## Crystals of three elements, with computed band gaps

Calculations with PBEsol in GPAW with local orbitals were carried out for 9 crystals of three elements, and the resulting band gaps are tabulated below. The geometries were taken from an earlier relaxation carried out with PBE. Unlike the other columns, the mean atomic mass is obtained from the formula alone and was not calculated.

| crystal | mean atomic mass (u) | band gap (eV) |
|---|---|---|
| GaInSb2 (R3m) | 107.02 | 0.000 |
| Ta3SbO10 (Pm) | 58.90 | 0.835 |
| Si3Ge3N8 (C2) | 29.59 | 2.676 |
| Au2PbP2 (Cmcm) | 132.62 | 0.000 |
| Ta3SbS10 (Pm) | 70.37 | 0.196 |
| AlGa5P6 (Cm) | 46.79 | 1.596 |
| Ta3SbSe10 (Pm) | 103.88 | 0.000 |
| Si5GeN8 (Pm) | 23.22 | 3.815 |
| Ge2TeSe (R-3m) | 87.96 | 0.255 |

- Crystals with a higher mean atomic mass are generally found to have a smaller band gap, although the trend is not followed in every case.
- The trend does not hold for Ge2TeSe and Ta3SbS10: although Ge2TeSe has the higher mean atomic mass of the two (87.96 u against 70.37 u), its band gap of 0.255 eV is larger than the 0.196 eV of Ta3SbS10.
- Along Ta3SbO10 0.835 eV, Ta3SbS10 0.196 eV, Ta3SbSe10 0.000 eV, where one element moves down its group while the rest is kept fixed, the band gap decreases steadily.

It is known that PBEsol usually gives band gaps smaller than those measured.